## Summary of formation energy and volume per atom in crystals of space group Cm

Below are formation energy and volume per atom of 13 crystals of space group Cm, all computed with PBEsol using the unnamed code.

| crystal | formation energy (eV/atom) | volume per atom (Å³) |
|---|---|---|
| Al2InB3SbAs5 | 0.1056 | 19.5 |
| MgZnCdO3 | -1.6972 | 13.1 |
| Ni5Pd2IrSi8 | -0.6058 | 12.9 |
| Si5Ge2Sn | 0.0652 | 22.2 |
| AlIn7N8 | -0.1536 | 14.8 |
| Zr4Hf2C3N3 | -1.4871 | 12.1 |
| ScAlN2 | -1.6095 | 9.8 |
| NiPd2Ir5Si8 | -0.7306 | 14.0 |
| TaW4Si7Ge3 | -0.3253 | 14.0 |
| In4Ni5Cu2Ag2Pd3 | -0.1368 | 14.3 |
| GaGe2Sb3Te4Se4 | -0.0947 | 27.5 |
| Sr5V5Si6 | -0.0778 | 23.3 |
| SiSnPbC | 0.4255 | 20.7 |

- Where the formation energy is higher, the volume per atom is usually larger too.
- One case against the tendency is Al2InB3SbAs5 versus GaGe2Sb3Te4Se4: formation energy 0.1056 eV/atom against -0.0947 eV/atom, but volume per atom 19.5 Å³ against 27.5 Å³, so the volume per atom of Al2InB3SbAs5 is smaller.
- Likewise, Zr4Hf2C3N3 has a higher formation energy than MgZnCdO3 (-1.4871 eV/atom versus -1.6972 eV/atom) but a smaller volume per atom (12.1 Å³ versus 13.1 Å³).
- The highest formation energy belongs to SiSnPbC (0.4255 eV/atom), the lowest to MgZnCdO3 (-1.6972 eV/atom).

Some of these crystals exist only on paper, and calculations of this kind do not show which can be made.